Comparing crystals of three elements by effective electron mass, elastic constant C11 and effective hole mass

The following table holds results for 8 crystals of three elements, namely their effective electron mass, elastic constant C11 and effective hole mass. These were computed with PBEsol+D3 in GPAW. The mean atomic mass in the table is not a result of the calculations. It follows directly from the chemical formula.

```
crystal,structure,electron mass (mₑ),C11 (GPa),hole mass (mₑ),mean atomic mass (u)
Ga3AsP2,P3m1,0.1,156.20,0.164,58
CsNa2As,Heusler,0.1,41.81,0.202,63
CsNa2Sb,Heusler,0.3,41.06,0.214,75
CsNa2P,Heusler,0.3,45.33,0.288,52
Al3AsP2,P3m1,0.3,150.74,0.310,36
Mg3ZnSe4,P-43m,0.2,69.16,0.420,57
SiGeC6,P-4m2,0.5,626.65,0.430,22
CsZnCl3,cubic perovskite,0.2,69.80,1.203,61
```

- Across most of the table, the crystals with a higher elastic constant C11 are the ones with a lower mean atomic mass.
- CsNa2P and Ga3AsP2 are one counterexample. The elastic constant C11 of Ga3AsP2 (156.20 GPa) is higher than that of CsNa2P (45.33 GPa), but the mean atomic mass of Ga3AsP2 (58 u) is higher than that of CsNa2P (52 u).
- The elastic constant C11 decreases at each step of the series CsNa2P 45.33 GPa, CsNa2As 41.81 GPa, CsNa2Sb 41.06 GPa. In this series, one element moves down a group while the rest stay the same.